# Crystals that contain oxygen and their band gap and effective hole mass

The table below lists the band gap and effective hole mass of 8 crystals that contain oxygen, as calculated with PBEsol in GPAW 26.7.0. All structures were first relaxed with PBE, and the calculations were then performed on them.

```
crystal    structure  band gap (eV)  hole mass (mₑ)
AlGa3O6           Cm            2.4             4.2
Si3GeO8           C2            4.6             2.3
Si2N2O        Cmc2_1            4.8             2.3
BaHfAl2O6     P4/mmm            2.0             2.0
TiCO4       I4_1/amd            2.0             2.0
ZrHf3O8        P-43m            4.1             1.7
LuNbO4         P-4m2            1.3             1.6
Sc2SeO2       I4/mmm            1.1             0.5
```

In general, a larger band gap goes together with a larger effective hole mass. An exception is Si3GeO8. Its band gap of 4.6 eV exceeds the 2.4 eV of AlGa3O6, but its effective hole mass, 2.3 mₑ, is smaller than that of AlGa3O6, 4.2 mₑ. The band gap is largest for Si2N2O, at 4.8 eV, and smallest for Sc2SeO2, at 1.1 eV.